## Worked example on films that contain phosphorus: surface energy and mean nearest-neighbour distance

Using UPET 0.3.1 with PET-OMat-S, the surface energy and mean nearest-neighbour distance were calculated for each of 9 films that contain phosphorus, and the table records the results.

```json
[
  {"crystal": "FeP2(010)", "crystal structure": "Pnnm", "film": "11.3 Å", "surface energy (J/m²)": 1.667, "mean nearest-neighbour distance (Å)": 2.22},
  {"crystal": "Cs4PBr(11-20)", "crystal structure": "R-3m", "film": "15.6 Å", "surface energy (J/m²)": 0.088, "mean nearest-neighbour distance (Å)": 3.49},
  {"crystal": "TiP(11-20)", "crystal structure": "P6_3/mmc", "film": "6.9 Å", "surface energy (J/m²)": 1.589, "mean nearest-neighbour distance (Å)": 2.39},
  {"crystal": "GaAlP2(110)", "crystal structure": "I-42d", "film": "3.9 Å", "surface energy (J/m²)": 0.648, "mean nearest-neighbour distance (Å)": 2.31},
  {"crystal": "SrCo2P2(101)", "crystal structure": "I4/mmm", "film": "7.1 Å", "surface energy (J/m²)": 1.059, "mean nearest-neighbour distance (Å)": 2.34},
  {"crystal": "Al4InAs2P3(010)", "crystal structure": "Cm", "film": "4.0 Å", "surface energy (J/m²)": 0.581, "mean nearest-neighbour distance (Å)": 2.36},
  {"crystal": "ScP(110)", "crystal structure": "rock salt", "film": "9.3 Å", "surface energy (J/m²)": 1.538, "mean nearest-neighbour distance (Å)": 2.61},
  {"crystal": "LiCoPO4(100)", "crystal structure": "I-4", "film": "4.8 Å", "surface energy (J/m²)": 0.549, "mean nearest-neighbour distance (Å)": 1.65},
  {"crystal": "GaP(10-10)", "crystal structure": "wurtzite", "film": "6.6 Å", "surface energy (J/m²)": 0.628, "mean nearest-neighbour distance (Å)": 2.32}
]
```

We found no clear connection between surface energy and mean nearest-neighbour distance among these crystals. The largest mean nearest-neighbour distance in the table belonged to Cs4PBr(11-20), at 3.49 Å, while LiCoPO4(100) had the smallest mean nearest-neighbour distance, at 1.65 Å.